## Crystals of space group P6_3/mmc that contain silicon: calculated mean nearest-neighbour distance and formation energy

Here we present mean nearest-neighbour distance and formation energy for 12 crystals of space group P6_3/mmc that contain silicon, all calculated with PET-OMat-S in UPET 0.3.1.

```
crystal,mean nearest-neighbour distance (Å),formation energy (eV/atom)
NiSi,2.2323,-0.04
CoSi,2.2454,0.07
CoNiSi,2.3213,-0.44
Ni2Si,2.3323,-0.50
RuSi,2.3493,-0.02
CrCoSi,2.3605,-0.34
ZrBeSi,2.3760,-0.75
Pt2Si,2.5145,-0.47
Pd2Si,2.5423,-0.53
Mg2PtSi,2.6672,-0.62
SiSb,2.6931,0.34
BaZnSi,2.8685,-0.37
```

We find no clear connection between the formation energy and the mean nearest-neighbour distance in this set. The formation energy shows no steady trend as one element moves down its group (Ni2Si -0.50 eV/atom, Pd2Si -0.53 eV/atom, Pt2Si -0.47 eV/atom). The formation energy is highest for SiSb (0.34 eV/atom) and lowest for ZrBeSi (-0.75 eV/atom).